The density, Fermi velocity and density of states near the Fermi level shown for these 15 crystals that contain titanium are calculated values, obtained with AM05 in VASP 6.6.1. Mean atomic masses are fixed by the formula alone and are not outputs of the calculations.

| crystal | density (g/cm³) | mean atomic mass (u) | mean Fermi velocity (×10⁵ m/s) | DOS within 0.2 eV of the Fermi level (states/eV per atom) |
|---|---|---|---|---|
| TiGeSnC (P3m1) | 5.7 | 62.8 | 2.750 | 0.688 |
| HfTi3 (P4/mmm) | 7.5 | 80.5 | 2.901 | 1.702 |
| TiTaW2 (P4mm) | 15.5 | 149.1 | 4.399 | 1.098 |
| TiVCN (R3m) | 5.7 | 31.2 | 4.369 | 0.410 |
| HfTi3 (Pmmm) | 7.5 | 80.5 | 2.850 | 1.615 |
| TiN (P6_3/mmc) | 4.7 | 30.9 | 4.934 | 0.479 |
| Ti3Mn (Cu3Au type) | 5.4 | 49.6 | 2.810 | 1.700 |
| ZrTiN2 (P4/mmm) | 6.5 | 41.8 | 7.543 | 0.402 |
| TiNbCN (P4/mmm) | 6.8 | 41.7 | 7.253 | 0.376 |
| Ti2CN (R-3m) | 5.3 | 30.4 | 6.076 | 0.325 |
| Ti2AsC (R-3m) | 5.8 | 45.7 | 3.057 | 0.771 |
| TiPd (Pmma) | 8.5 | 77.1 | 2.896 | 1.187 |
| TiTaMo2 (P4mm) | 11.0 | 105.2 | 4.521 | 1.009 |
| Ti2AlC (R-3m) | 4.1 | 33.7 | 3.926 | 0.375 |
| Ti2SiGe (C2/m) | 5.5 | 49.1 | 3.763 | 0.589 |

As a rule, though not without exceptions, the mean atomic mass is higher where the density of states near the Fermi level is higher. Ti3Mn and TiTaMo2 do not fit the pattern. The density of states near the Fermi level of Ti3Mn, 1.700 states/eV per atom, is higher than that of TiTaMo2, 1.009 states/eV per atom, but its mean atomic mass is lower: 49.6 u versus 105.2 u. A mean density of states near the Fermi level of 0.398 states/eV per atom for the 5 crystals that contain nitrogen stands against 1.073 states/eV per atom for all the others. Ti2CN has the lowest density of states near the Fermi level in the set, 0.325 states/eV per atom, while that of HfTi3 (P4/mmm) is the highest, at 1.702 states/eV per atom.